Below are mean nearest-neighbour distance and density of 10 crystals that contain sodium. We calculated them with VASP 6.6.1 at the revTPSS level.

| crystal | mean nearest-neighbour distance (Å) | density (g/cm³) |
|---|---|---|
| NaSnBi2 (P4/mmm) | 3.4001 | 8.19 |
| KNaTaNbO6 (F-43m) | 2.1599 | 5.65 |
| Na2NbBiO6 (Fm-3m) | 2.1814 | 5.42 |
| NaBiS2 (R-3m) | 2.8592 | 5.14 |
| NaSbSe2 (Pmmn) | 2.8381 | 4.92 |
| NaI (rock salt) | 3.2423 | 3.65 |
| Na2Ca2SbAs (Pmm2) | 2.9365 | 3.17 |
| NaTiS2 (R-3m) | 2.5593 | 3.13 |
| NaLiSe (half-Heusler) | 2.7804 | 2.73 |
| Na4AsI (I4/mmm) | 3.1649 | 2.55 |

The highest density in the table belongs to NaSnBi2, at 8.19 g/cm³. The lowest belongs to Na4AsI, at 2.55 g/cm³. Sorting by density does not bring any clear order into the mean nearest-neighbour distance. The mean density is 6.25 g/cm³ for the 3 crystals that contain bismuth. It is 3.69 g/cm³ for all other entries.